Crystals that contain cobalt: density and volume per atom

The table lists the density and volume per atom of 10 crystals that contain cobalt, which we calculate with PBEsol in GPAW. Unlike the other columns, the mean atomic mass depends only on the formula.

| crystal | structure | density (g/cm³) | mean atomic mass (u) | volume per atom (Å³) |
|---|---|---|---|---|
| Co2Ir | I4/mmm | 14.602 | 103.36 | 11.754 |
| MnFe2Co5Pt2 | P4mm | 11.936 | 85.15 | 11.846 |
| Nb2Co5Ir | Amm2 | 11.470 | 84.09 | 12.174 |
| Co3PtGe4 | Pm | 10.092 | 82.80 | 13.624 |
| Nb2GaCo3 | P6_3/mmc | 9.286 | 72.06 | 12.886 |
| Co2Mo | P6_3/mmc | 10.189 | 71.27 | 11.615 |
| ScZrCo4 | F-43m | 7.933 | 61.99 | 12.975 |
| FeCo2S4 | spinel | 5.188 | 43.14 | 13.808 |
| CoNi4Si10 | I4/m | 4.926 | 38.30 | 12.912 |
| NaZr2CoF11 | C2/m | 3.719 | 31.56 | 14.091 |

At 14.091 Å³, the volume per atom of NaZr2CoF11 exceeds that of every other crystal here, and at 11.615 Å³, the volume per atom of Co2Mo falls below all the rest. Where the density is higher, the volume per atom is usually smaller.

An exception is MnFe2Co5Pt2, whose density of 11.936 g/cm³ is higher than that of Co2Mo (10.189 g/cm³), while its volume per atom, 11.846 Å³, is larger than that of Co2Mo, 11.615 Å³. Although the atoms of MnFe2Co5Pt2 take up more room than those of Co2Mo, MnFe2Co5Pt2 has the higher density. Density is mean atomic mass over volume per atom, and the mean atomic mass of MnFe2Co5Pt2 (85.15 u) exceeds that of Co2Mo (71.27 u).